Collected here are the Debye temperature and maximum zone-centre phonon frequency without LO shift of 11 crystals that contain hafnium, as obtained from MACE-MPA-0 calculations in MACE.

```
crystal,structure,elastic Debye temperature (K),"max. phonon at Γ, no LO shift (cm⁻¹)"
HfTi3Se8,C2/m,279.31,234.6
HfVMn2,Heusler,352.45,241.5
HfPbO3,cubic perovskite,401.23,529.1
Hf4NbN5,R-3m,460.15,466.9
ZrHf3Nb2N6,P-3m1,485.93,492.1
Hf3CN2,P-3m1,506.19,509.7
ZrHf2VN4,Pmm2,506.84,532.8
Hf2GeSnO8,Cmmm,512.71,749.5
HfGeO4,Pmmm,525.17,851.4
Hf3C2N,P-3m1,547.60,575.8
HfTaC2,P4/mmm,597.72,637.6
```

Among these crystals, the highest Debye temperature belongs to HfTaC2 (597.72 K) and the lowest Debye temperature to HfTi3Se8 (279.31 K). Where the maximum zone-centre phonon frequency without LO shift is higher, the Debye temperature is mostly higher too. Compared with ZrHf3Nb2N6, HfPbO3 has the higher maximum zone-centre phonon frequency without LO shift (529.1 cm⁻¹ against 492.1 cm⁻¹). Even so, its Debye temperature is lower: 401.23 K against 485.93 K. Averaged over the 3 crystals that contain carbon, the Debye temperature is 550.50 K. For the remaining crystals the mean is 440.47 K.